For 20 crystals of four elements we collect here the minimum direct gap, volume per atom and density, obtained from calculations with optB88-vdW in CP2K.

```json
[
  {"crystal": "Pb4TeSe2S", "structure": "Pm", "minimum direct gap (eV)": 0.672, "volume per atom (Å³)": 32.050, "density (g/cm³)": 7.42},
  {"crystal": "Sn5Te2SeS2", "structure": "I4mm", "minimum direct gap (eV)": 0.417, "volume per atom (Å³)": 30.873, "density (g/cm³)": 5.33},
  {"crystal": "ZnBiAsSe", "structure": "R3m", "minimum direct gap (eV)": 0.582, "volume per atom (Å³)": 30.805, "density (g/cm³)": 5.77},
  {"crystal": "GeSb2Te2Se2", "structure": "R3m", "minimum direct gap (eV)": 0.218, "volume per atom (Å³)": 30.177, "density (g/cm³)": 5.73},
  {"crystal": "YAgI2F2", "structure": "R3m", "minimum direct gap (eV)": 0.690, "volume per atom (Å³)": 27.279, "density (g/cm³)": 4.96},
  {"crystal": "Ge3PbSe2S2", "structure": "Imm2", "minimum direct gap (eV)": 0.759, "volume per atom (Å³)": 24.747, "density (g/cm³)": 5.43},
  {"crystal": "PtSn3Se3S5", "structure": "Pm", "minimum direct gap (eV)": 0.583, "volume per atom (Å³)": 23.655, "density (g/cm³)": 5.55},
  {"crystal": "Zn2SiGeAs4", "structure": "I-4", "minimum direct gap (eV)": 0.237, "volume per atom (Å³)": 23.244, "density (g/cm³)": 4.74},
  {"crystal": "Zn3HgSeS3", "structure": "P3m1", "minimum direct gap (eV)": 0.564, "volume per atom (Å³)": 22.781, "density (g/cm³)": 5.21},
  {"crystal": "CuBiSCl2", "structure": "Cmcm", "minimum direct gap (eV)": 0.599, "volume per atom (Å³)": 22.462, "density (g/cm³)": 5.55},
  {"crystal": "Al2Au2SeS3", "structure": "C2", "minimum direct gap (eV)": 1.621, "volume per atom (Å³)": 21.859, "density (g/cm³)": 5.92},
  {"crystal": "Al3Ga2InP6", "structure": "P3m1", "minimum direct gap (eV)": 0.996, "volume per atom (Å³)": 21.807, "density (g/cm³)": 3.31},
  {"crystal": "ZrHfTi2S8", "structure": "P3m1", "minimum direct gap (eV)": 0.416, "volume per atom (Å³)": 20.990, "density (g/cm³)": 4.10},
  {"crystal": "Zr2BrN2Cl", "structure": "Pmm2", "minimum direct gap (eV)": 1.834, "volume per atom (Å³)": 20.718, "density (g/cm³)": 4.35},
  {"crystal": "Li2Al2SeS3", "structure": "C2", "minimum direct gap (eV)": 3.507, "volume per atom (Å³)": 20.655, "density (g/cm³)": 2.44},
  {"crystal": "Al2Cu2SeS3", "structure": "C2", "minimum direct gap (eV)": 1.393, "volume per atom (Å³)": 19.638, "density (g/cm³)": 3.77},
  {"crystal": "Sc2AlInN4", "structure": "P3m1", "minimum direct gap (eV)": 1.910, "volume per atom (Å³)": 13.918, "density (g/cm³)": 4.29},
  {"crystal": "AlB3P2N2", "structure": "Pmm2", "minimum direct gap (eV)": 1.498, "volume per atom (Å³)": 13.504, "density (g/cm³)": 2.30},
  {"crystal": "ZrHfSi2O8", "structure": "I-4m2", "minimum direct gap (eV)": 4.984, "volume per atom (Å³)": 10.929, "density (g/cm³)": 5.75},
  {"crystal": "Si2GeSnO8", "structure": "Imm2", "minimum direct gap (eV)": 2.192, "volume per atom (Å³)": 9.620, "density (g/cm³)": 5.40}
]
```

Of the crystals in the table, Pb4TeSe2S has the largest volume per atom, at 32.050 Å³, and Si2GeSnO8 the smallest, at 9.620 Å³. As a rule, crystals with a larger minimum direct gap tend to have a smaller volume per atom, though the tendency is not strict. One exception is Pb4TeSe2S: its minimum direct gap of 0.672 eV is larger than that of Zn2SiGeAs4 (0.237 eV), but its volume per atom, 32.050 Å³, is larger than the 23.244 Å³ of Zn2SiGeAs4.